This update covers 6 films with (11-20) faces, with the work function, mean nearest-neighbour distance and net spin moment per atom of each calculated with PBEsol in GPAW.

| crystal | crystal structure | film | work function (eV) | mean nearest-neighbour distance (Å) | net moment per atom (μB) |
|---|---|---|---|---|---|
| Mn2BiAs(11-20) | P-6m2 | 7.6 Å | 4.400 | 2.51 | 1.54 |
| CoCu(11-20) | R-3m | 8.6 Å | 4.578 | 2.39 | 0.82 |
| VSe(11-20) | – | 7 Å, Se at the surface | 4.381 | 2.47 | 1.03 |
| MnZnO2(11-20) | P-6m2 | 5.3 Å | 3.555 | 1.99 | 1.21 |
| Fe2TeSe(11-20) | P-6m2 | 3.9 Å | 4.447 | 2.40 | 0.68 |
| CrNiAs2(11-20) | – | 7 Å, Cr at the surface | 4.593 | 2.39 | 0.28 |

CrNiAs2(11-20) comes out on top for work function with 4.593 eV, while MnZnO2(11-20) sits at the bottom with 3.555 eV. Where the net spin moment per atom is larger, the work function is usually smaller. Mn2BiAs(11-20) and VSe(11-20) go against this. The net spin moment per atom of Mn2BiAs(11-20) is larger (1.54 μB versus 1.03 μB), but its work function, 4.400 eV, is larger than the 4.381 eV of VSe(11-20).